# Computed density and effective electron mass for a set of crystals that contain scandium

For 16 crystals that contain scandium, the table gives the density and effective electron mass as calculated with PBEsol. The calculations were run in ABINIT.

| crystal | structure | density (g/cm³) | electron mass (mₑ) |
|---|---|---|---|
| ScAlIn2N4 | P2/m | 6.6 | 0.2 |
| RbScHf2O6 | P4/mmm | 6.6 | 0.7 |
| LuYSc2O6 | R3 | 5.9 | 2.5 |
| YScGaN3 | Imm2 | 5.8 | 0.3 |
| ScAlGaInO6 | R3 | 5.5 | 0.3 |
| ScInO3 | P6_3/mmc | 5.4 | 0.3 |
| ScGaCu2O4 | P-3m1 | 5.4 | 0.5 |
| ScInN2 | P3m1 | 5.3 | 0.2 |
| ScAlGa2O6 | R3 | 5.2 | 0.4 |
| ScGaO3 | R32 | 5.1 | 0.4 |
| ScNbSiGeO8 | I-4m2 | 4.7 | 2.2 |
| MgScGaO4 | Imma | 4.3 | 0.3 |
| YScP2O8 | I-4m2 | 4.0 | 3.1 |
| ScAl3O6 | R3 | 4.0 | 2.4 |
| Sc3C2Cl | P-3m1 | 3.7 | 0.3 |
| ScAl3Ga4P8 | Fmm2 | 3.2 | 0.4 |

For these crystals, the effective electron mass does not follow the density in any clear way. Whether each of these crystals can be made is not something these calculations show, and some exist only on paper.